Listed below are the calculated maximum atomic spin moment and maximum gap near the Fermi level of 13 point defects in crystals that contain nitrogen. All values come from AM05 calculations carried out in SIESTA 5.4.2. The crystal structures had been relaxed with PBEsol before these calculations.

| crystal | crystal structure | defect | max. spin moment of an atom (μB) | max. gap near the Fermi level (eV) |
|---|---|---|---|---|
| ZnSiN2 | R-3m | N vacancy, cell of 27 atoms | 0.082 | 2.17 |
| Si3Ge3N8 | R3 | Al-doped, cell of 28 atoms | 0.096 | 2.75 |
| ScAl2N3 | P6_3mc | Hg-doped, cell of 36 atoms | 0.237 | 2.66 |
| AlBN2 | P3m1 | Ge-doped, cell of 36 atoms | 0.246 | 2.05 |
| GaAlN2 | P3m1 | C-doped, cell of 36 atoms | 0.342 | 2.66 |
| GaAl3N4 | P3m1 | C-doped, +3% biaxial strain in the (0001) plane, cell of 32 atoms | 0.362 | 2.70 |
| AlN | zinc blende | C-doped, cell of 54 atoms | 0.413 | 2.34 |
| Si3N4 | P6_3/m | N interstitial, cell of 29 atoms | 0.429 | 2.01 |
| Ga3AlN4 | P-43m | Al vacancy, cell of 31 atoms | 0.538 | 1.86 |
| InAlN2 | P3m1 | Al vacancy, +1.6% biaxial strain in the (0001) plane, cell of 35 atoms | 0.578 | 0.85 |
| ScGaN2 | P3m1 | Ga vacancy, cell of 35 atoms | 0.666 | 1.66 |
| Ge2SiN4 | P2_1/m | Si vacancy, cell of 27 atoms | 0.818 | 2.23 |
| Ge3N4 | P6_3/m | Ge vacancy, cell of 27 atoms | 0.982 | 1.27 |

The largest maximum atomic spin moment in the table belongs to the Ge vacancy in Ge3N4, at 0.982 μB, and the smallest to the N vacancy in ZnSiN2, at 0.082 μB. On the whole, a larger maximum gap near the Fermi level goes together with a smaller maximum atomic spin moment in this table. The tendency does not hold for every pair. For C-doped GaAl3N4, the maximum gap near the Fermi level is larger than for the N vacancy in ZnSiN2 (2.70 eV and 2.17 eV), but the maximum atomic spin moment is larger (0.362 μB and 0.082 μB). The tendency is also not followed by C-doped AlN relative to Ge-doped AlBN2. At 2.34 eV, the maximum gap near the Fermi level of C-doped AlN is larger than that of Ge-doped AlBN2 (2.05 eV), whereas the maximum atomic spin moment of C-doped AlN, at 0.413 μB, is larger than that of Ge-doped AlBN2, at 0.246 μB. Among the crystals listed, 3 contain germanium. Their mean maximum atomic spin moment is 0.632 μB, compared with 0.389 μB for the rest.